### Minimum optical phonon frequency, Poisson's ratio, formation energy and estimated Vickers hardness across crystals that contain phosphorus

Here are 8 crystals that contain phosphorus with their minimum optical phonon frequency, Poisson's ratio, formation energy and estimated Vickers hardness. The values come from MACE-MPA-0 calculations run in MACE 0.3.16.

\begin{tabular}{lrrrr}
\hline
crystal & min. optical phonon at Γ (cm⁻¹) & Poisson's ratio & formation energy (eV/atom) & estimated Vickers hardness (GPa) \\
\hline
In3SbAsP (P3m1) & 33.2 & 0.331 & -0.165 & 3 \\
In6As4PN (Pm) & 39.5 & 0.328 & -0.126 & 4 \\
In5As4P (Cm) & 51.3 & 0.325 & -0.245 & 3 \\
Ga3AsPN (P3m1) & 62.0 & 0.311 & -0.199 & 5 \\
Ga2In4As3P3 (Cm) & 48.7 & 0.307 & -0.270 & 4 \\
Al6PN5 (Cm) & 139.8 & 0.278 & -1.181 & 13 \\
Ga5As4P (Cm) & 72.2 & 0.274 & -0.367 & 6 \\
BP (wurtzite) & 193.5 & 0.217 & -0.400 & 15 \\
\hline
\end{tabular}

Poisson's ratio and minimum optical phonon frequency tend to move in opposite directions here. The crystals with a higher Poisson's ratio mostly show a lower minimum optical phonon frequency. This does not hold for In5As4P and Ga2In4As3P3, though: the Poisson's ratio of In5As4P is higher (0.325 compared with 0.307), yet its minimum optical phonon frequency is higher than that of Ga2In4As3P3 (51.3 cm⁻¹ compared with 48.7 cm⁻¹). Look at Al6PN5 and Ga5As4P: Poisson's ratio of 0.278 and 0.274, nearly equal, minimum optical phonon frequency of 139.8 cm⁻¹ and 72.2 cm⁻¹, clearly not.